# Computed mean nearest-neighbour distance, band gap and formation energy for crystals of four elements

We ran r2SCAN calculations in the unnamed plane-wave code for 12 crystals of four elements. The table shows the resulting mean nearest-neighbour distance, band gap and formation energy. The mean atomic mass was not computed. It is taken from each formula. Calculations like these cannot tell whether each crystal can be made. Some of them exist only on paper.

```
crystal             mean nearest-neighbour distance (Å)  band gap (eV)  mean atomic mass (u)  formation energy (eV/atom)
Mg4Si3SnN8 (R3m)                                  1.820          1.422                  25.8                      -0.811
TaVMoC2 (R3m)                                     2.113          0.000                  70.4                      -0.472
Ta2ZnCd3N6 (C2/m)                                 2.122          1.431                  70.7                      -0.327
ZrTi2Mo3N6 (P3m1)                                 2.142          0.000                  46.6                      -1.044
Ca2ZrHfO6 (Fm-3m)                                 2.214          4.083                  44.6                      -3.438
TaWSiC (P3m1)                                     2.305          0.000                 101.2                      -0.153
Zr2Hf4C5N (C2)                                    2.313          0.000                  80.9                      -1.292
Al10Ni3PtRh (Pm)                                  2.455          0.000                  49.6                      -0.539
AlGa3Sb3P (R3m)                                   2.513          0.360                  79.1                      -0.273
ScGa2InSe6 (P-3m1)                                2.568          0.000                  77.3                      -0.866
Hg4Te2SeS (P3m1)                                  2.694          0.000                 146.1                      -0.188
KLaSn2Se6 (P4/mmm)                                2.845          0.000                  88.9                      -0.896
```

The largest mean nearest-neighbour distance is found for KLaSn2Se6 (2.845 Å), the smallest mean nearest-neighbour distance for Mg4Si3SnN8 (1.820 Å). A larger mean nearest-neighbour distance tends to go with a higher mean atomic mass. ScGa2InSe6 is an exception. Its mean nearest-neighbour distance is larger than that of TaWSiC (2.568 Å against 2.305 Å), but its mean atomic mass is lower (77.3 u against 101.2 u).